### Calculated density, bulk modulus, shear modulus and volume per atom for crystals that contain titanium

Here we look at 6 crystals that contain titanium. For each one the table gives density, bulk modulus, shear modulus and volume per atom, calculated with PBE using ABINIT.

```
crystal                    density (g/cm³)  bulk modulus (GPa)  shear modulus (GPa)  volume per atom (Å³)
TiGeO3 (cubic perovskite)              4.8               181.3                83.54                  11.7
ZrTi2B6 (R-3m)                         5.1               244.8               241.53                   9.2
NaTi2BiO6 (P4mm)                       5.3                62.0                20.69                  13.3
BaTiO3 (cubic perovskite)              5.9               162.9               107.25                  13.1
TiNiGe (half-Heusler)                  6.5               144.7                82.66                  15.2
HfTiPb2O6 (Fm-3m)                      9.2               168.2                72.96                  13.4
```

On the whole, a higher shear modulus goes with a smaller volume per atom in this table. A few crystals may not follow this. TiNiGe and NaTi2BiO6 go against this tendency. TiNiGe has the higher shear modulus of the two (82.66 GPa and 20.69 GPa), but its volume per atom of 15.2 Å³ is larger than that of NaTi2BiO6, which is 13.3 Å³. Although TiGeO3 and TiNiGe agree closely in shear modulus (83.54 GPa against 82.66 GPa), they differ clearly in volume per atom. The values are 11.7 Å³ and 15.2 Å³.